Computed lattice parameter b and lattice parameter c for crystals of space group P2/c

The following table gives lattice parameter b and lattice parameter c for 8 crystals of space group P2/c. The values were obtained with LDA, as implemented in SIESTA.

\begin{tabular}{lrr}
\hline
crystal & b (Å) & c (Å) \\
\hline
ZnWO4 & 5.64 & 4.8721 \\
Hf4CN & 6.29 & 5.6036 \\
NbInO4 & 5.75 & 5.1109 \\
ScTaO4 & 5.60 & 5.0526 \\
SnPb & 8.51 & 4.4578 \\
YTaO4 & 5.34 & 5.2386 \\
Ti4CN & 5.85 & 5.2521 \\
Zr4CN & 6.40 & 5.7226 \\
\hline
\end{tabular}

The largest lattice parameter c belongs to Zr4CN (5.7226 Å). The smallest belongs to SnPb (4.4578 Å). In this table, the lattice parameter b and the lattice parameter c show no clear relation. A mean lattice parameter c of 5.5261 Å is found for the 3 crystals that contain carbon, against 4.9464 Å for the remaining ones.